### Volumes per atom of crystals of two elements

Below are volumes per atom of 15 crystals of two elements. None of the values is measured. They were computed in VASP with LAK. The mean atomic mass column needs no calculation. The formula alone fixes it.

```
crystal   structure  mean atomic mass (u)  volume per atom (Å³)
LaH3          Fm-3m                  35.5                  11.2
GaN        wurtzite                  41.9                  11.8
FeSi2        P4/mmm                  37.3                  12.4
TaCo3    Cu3Au type                  89.4                  12.6
NiTc        WC type                  77.8                  13.1
LiSi          Fd-3m                  17.5                  13.9
ZrO          P4/mmm                  53.6                  15.7
PdGe      CsCl type                  89.5                  16.6
Ti3In         Fm-3m                  64.6                  18.9
GaP        wurtzite                  50.3                  21.0
ZrTi         P4/mmm                  69.5                  21.6
EuS       rock salt                  92.0                  26.4
PbSe      rock salt                 143.1                  31.6
TlSn         P4/mmm                 161.5                  32.9
PbTe      rock salt                 167.4                  37.8
```

The trend is positive. A larger volume per atom usually comes with a higher mean atomic mass. The trend fails for GaP and TaCo3. By volume per atom, GaP is ahead: 21.0 Å³ against 12.6 Å³. By mean atomic mass, the result is lower for GaP: 50.3 u against 89.4 u.